Crystals of three elements: calculated band gaps

This table collects GLLB-SC results for the band gaps of 10 crystals of three elements. I performed the calculations with GPAW. Before these calculations, I relaxed the crystal structures with a different method, PBE+D3(BJ). Unlike the other columns, the mean atomic mass requires no calculation and is derived from the formula alone.

```
crystal    structure  mean atomic mass (u)  band gap (eV)
Bi4Te3Se3       P2/m                145.56           0.56
WMoS4          P-6m2                 68.01           1.26
HfPt2Se6        C2/m                115.83           0.29
NaHO          P2_1/m                 13.33           7.40
CaClF           P3m1                 31.51           8.58
WMoSe4          Pmmn                 99.28           1.25
SnSeS             P1                 76.58           1.48
ZnCd3Se4       I-42m                 89.81           1.34
Mo2TeSe3        Pmm2                 92.74           1.12
ZrSnCl8           P2                 49.35           4.55
```

The band gap ranges from 0.29 eV for HfPt2Se6 to 8.58 eV for CaClF. Crystals with a larger band gap tend to have a lower mean atomic mass. An exception is found for Bi4Te3Se3 and HfPt2Se6: the band gap of Bi4Te3Se3 is larger (0.56 eV against 0.29 eV), yet its mean atomic mass is higher (145.56 u against 115.83 u). I find a mean band gap of 1.01 eV for the 6 crystals that contain selenium, and of 5.45 eV for all others.